Crystals that contain tin, calculated density of states near the Fermi level and Fermi velocity

Below are the density of states near the Fermi level and Fermi velocity of 6 crystals that contain tin, as calculated using r2SCAN in the unnamed plane-wave code. The geometries used here are those obtained from an earlier relaxation with rVV10.

| crystal | DOS within 0.2 eV of the Fermi level (states/eV per atom) | mean Fermi velocity (×10⁵ m/s) |
|---|---|---|
| SnGeSiC | 0.355 | 8.33 |
| TaGeSnC | 0.369 | 7.09 |
| ZrGeSnC | 0.355 | 7.06 |
| HgSnTeSe | 0.405 | 6.80 |
| TiGeSnC | 0.617 | 4.69 |
| LuSnPBr | 0.523 | 2.60 |

There is a general tendency for the Fermi velocity to be lower where the density of states near the Fermi level is higher. This does not hold for every pair. TaGeSnC has the higher density of states near the Fermi level (0.369 states/eV per atom against 0.355 states/eV per atom for ZrGeSnC), yet its Fermi velocity is higher: 7.09 ×10⁵ m/s against 7.06 ×10⁵ m/s.